Mean nearest-neighbour distance, lattice parameter c and minimum optical phonon frequency of crystals with the wurtzite structure from calculation

Here we gather the calculated mean nearest-neighbour distance, lattice parameter c and minimum optical phonon frequency of 8 crystals with the wurtzite structure. Every value was obtained with optB88-vdW using SIESTA.

| crystal | mean nearest-neighbour distance (Å) | c (Å) | min. optical phonon at Γ (cm⁻¹) |
|---|---|---|---|
| MgS | 2.4748 | 6.5188 | 94.7 |
| CdSe | 2.6795 | 7.1585 | 33.1 |
| MgTe | 2.8180 | 7.5134 | 50.3 |
| BN | 1.5735 | 4.2408 | 471.8 |
| GaN | 1.9735 | 5.2656 | 131.5 |
| SiSn | 2.6442 | 7.1129 | 38.8 |
| InN | 2.1947 | 5.8332 | 82.1 |
| HgS | 2.5953 | 6.9076 | 13.8 |

If the table is sorted by lattice parameter c, it is at the same time sorted by mean nearest-neighbour distance, and this holds for every crystal. Of all the crystals in the table, MgTe has the largest mean nearest-neighbour distance, at 2.8180 Å, whereas BN has the smallest mean nearest-neighbour distance, at 1.5735 Å.